Listed here are Young's modulus and transverse speed of sound for 13 crystals of three elements. They were obtained from calculations with UPET 0.3.1 at the PET-MAD-S 1.6 level. The mean atomic mass requires no calculation beyond the formula of each crystal.

| crystal | Young's modulus (GPa) | transverse speed of sound (km/s) | mean atomic mass (u) |
|---|---|---|---|
| AlB2N3 (I-4m2) | 548.73 | 8.17 | 15.10 |
| NbAl10W (P321) | 167.68 | 3.71 | 45.55 |
| Zr2W3N5 (P-6m2) | 378.06 | 3.51 | 80.40 |
| Ge2SnN4 (Pm) | 151.56 | 3.24 | 45.71 |
| Ta3VC2 (P3m1) | 295.69 | 2.97 | 102.97 |
| HfWO4 (P2_1/c) | 223.82 | 2.89 | 71.05 |
| ScAgS2 (P-42_1m) | 92.81 | 2.79 | 54.24 |
| Li2AlAg (F-43m) | 68.52 | 2.61 | 37.18 |
| Nb6AlGa (P-4m2) | 138.81 | 2.59 | 81.77 |
| La2YCd3 (P-3m1) | 46.43 | 1.59 | 117.33 |
| AgInTe2 (P-4m2) | 33.62 | 1.45 | 119.47 |
| TlHgCl3 (cubic perovskite) | 32.31 | 1.43 | 102.26 |
| GeSnPb4 (P3m1) | 38.51 | 1.38 | 170.02 |

The Young's modulus and the transverse speed of sound broadly rise together: a higher Young's modulus usually comes with a higher transverse speed of sound. Ta3VC2 and NbAl10W do not follow this tendency. Ta3VC2 has the higher Young's modulus (295.69 GPa against 167.68 GPa), but its transverse speed of sound (2.97 km/s) is lower than that of NbAl10W (3.71 km/s). The transverse speed of sound ranges from 1.38 km/s for GeSnPb4 to 8.17 km/s for AlB2N3.